The table below lists ionisation energy, band gap and electron affinity for 14 single layers that contain chlorine, calculated with HSEsol in VASP. The structures used were those relaxed previously with PBEsol, a separate method.

| crystal | ionisation energy (eV) | band gap (eV) | electron affinity (eV) |
|---|---|---|---|
| BiCl3 | 8.44 | 4.309 | 4.13 |
| CaZnCl4 | 8.94 | 5.743 | 3.19 |
| NiCl2O8 | 9.97 | 5.347 | 4.62 |
| PbCl2 | 7.95 | 3.909 | 4.04 |
| KBiCl4 | 8.13 | 3.585 | 4.55 |
| NaBiCl4 | 8.23 | 3.711 | 4.52 |
| ScCl3 | 9.11 | 5.465 | 3.64 |
| AgBiCl4 | 7.28 | 2.887 | 4.39 |
| CaHgCl4 | 8.58 | 3.933 | 4.65 |
| CoCl2 | 7.75 | 3.672 | 4.08 |
| YCl3 | 9.36 | 6.533 | 2.83 |
| MgCl2 | 9.23 | 7.437 | 1.79 |
| AlClO | 8.93 | 7.387 | 1.55 |
| GaCl3 | 8.93 | 5.462 | 3.47 |

The data show that a larger band gap is usually found alongside a higher ionisation energy. Compared with AlClO, NiCl2O8 has a higher ionisation energy, 9.97 eV against 8.93 eV. Its band gap, however, is smaller: 5.347 eV against 7.387 eV. Of all entries, MgCl2 has the largest band gap (7.437 eV) and AgBiCl4 the smallest (2.887 eV).